**Crystals that contain thallium: maximum atomic spin moment and formation energy**

Below are calculated values of the maximum atomic spin moment and formation energy for 8 crystals that contain thallium. The method throughout was PBE+U, run in VASP 6.6.1.

| crystal | structure | max. spin moment of an atom (μB) | formation energy (eV/atom) |
|---|---|---|---|
| Ti3MnTl2O9 | C2/m | 3.1 | -2.66 |
| V2TlO4 | Pnma | 1.9 | -2.07 |
| VTlGe3O9 | P-6c2 | 0.0 | -2.02 |
| Mn2Tl2O3 | P4_32_12 | 4.5 | -1.35 |
| Tl2FeNiO4 | C2/c | 3.7 | -0.96 |
| Eu3TlAs3 | Pnma | 6.7 | -0.88 |
| MnTlCuO2 | Pnma | 4.3 | -0.87 |
| Eu4MgTl | Fmmm | 6.8 | -0.03 |

Of the crystals listed, Eu4MgTl has the largest maximum atomic spin moment, at 6.8 μB, whilst VTlGe3O9 has the smallest, at 0.0 μB. On the whole, crystals with a higher formation energy also have a larger maximum atomic spin moment. The tendency is not without exceptions. It does not hold for VTlGe3O9 against Ti3MnTl2O9: formation energy -2.02 eV/atom against -2.66 eV/atom, but maximum atomic spin moment 0.0 μB against 3.1 μB, so the maximum atomic spin moment of VTlGe3O9 is smaller.